Data on point defects in crystals that contain zirconium: gap between filled and empty levels, maximum shift of a host atom and outward shift of the neighbours

This table collects calculated gap between filled and empty levels, maximum shift of a host atom and outward shift of the neighbours for 7 point defects in crystals that contain zirconium, obtained with PBE as implemented in Quantum ESPRESSO 7.5.

| crystal | crystal structure | defect | gap between filled and empty levels (eV) | max. shift of a host atom (Å) | mean outward shift of neighbours (Å) |
|---|---|---|---|---|---|
| Sr5ZrTi4O15 | R-3m | Ti vacancy (site 1 of 2), cell of 24 atoms | 0.00 | 0.2 | 0.1 |
| Zr3HfO8 | P1 | Hf-on-Zr antisite (site 3 of 3), cell of 36 atoms | 3.72 | 0.0 | 0.0 |
| Zr3GeO8 | I-42m | Ge-on-Zr antisite (8-fold site), cell of 24 atoms | 1.77 | 0.1 | 0.0 |
| BaZrO3 | I4/mcm | Ba vacancy, cell of 29 atoms | 0.00 | 0.2 | 0.1 |
| ZrHfTiSe6 | – | Se-on-Hf antisite, sheet, cell of 36 atoms | 0.39 | 0.1 | 0.0 |
| ZrTi2Pb3O9 | Cmm2 | Zr-on-Ti antisite, cell of 30 atoms | 2.37 | 0.1 | 0.1 |
| ZrHfTi2Se8 | Pm | Ti vacancy (site 1 of 2), cell of 23 atoms | 0.09 | 1.3 | -0.1 |

There is a tendency for the maximum shift of a host atom to be smaller where the gap between filled and empty levels is larger. Compared with the Ti vacancy in Sr5ZrTi4O15, the Ti vacancy in ZrHfTi2Se8 has the larger gap between filled and empty levels (0.09 eV against 0.00 eV), but its maximum shift of a host atom, 1.3 Å, is larger than the 0.2 Å of the Ti vacancy in Sr5ZrTi4O15.